## Crystals that contain lead: mean nearest-neighbour distances

VASP calculations with PBEsol give the mean nearest-neighbour distances listed here for 13 crystals that contain lead. Mean atomic masses come from the formulas, not from the calculations.

\begin{tabular}{lrr}
\hline
crystal & mean atomic mass (u) & mean nearest-neighbour distance (Å) \\
\hline
TiFe2PbO6 (R3) & 46.3 & 1.9820 \\
Zr2SnPbO6 (R3m) & 60.4 & 2.0856 \\
MnCu2PbS4 (I-42m) & 64.7 & 2.2968 \\
BaSn2PbO6 (Amm2) & 67.8 & 2.1700 \\
Zr2CdPbS6 (Pmm2) & 69.4 & 2.4953 \\
Zn3GaNi3Pb (Amm2) & 81.1 & 2.5058 \\
Pb3O4 (Pbam) & 97.9 & 2.2420 \\
CuPb2BrO2 (R-3m) & 98.3 & 2.2428 \\
Ge2PbTe2Se (P3m1) & 114.4 & 2.8909 \\
YCdPb (half-Heusler) & 136.2 & 3.0058 \\
Pb2TeS (Pmmm) & 143.5 & 3.0169 \\
YbPbTe2 (R-3m) & 158.9 & 3.1548 \\
HfNiPb5 (P4/mmm) & 181.9 & 2.9533 \\
\hline
\end{tabular}

Of all crystals here, YbPbTe2 has the largest mean nearest-neighbour distance and TiFe2PbO6 the smallest. Where the mean atomic mass is higher, the mean nearest-neighbour distance is usually larger too. Pb3O4 does not fit this trend. Its mean atomic mass is higher than that of MnCu2PbS4 (97.9 u against 64.7 u), yet its mean nearest-neighbour distance is smaller (2.2420 Å against 2.2968 Å).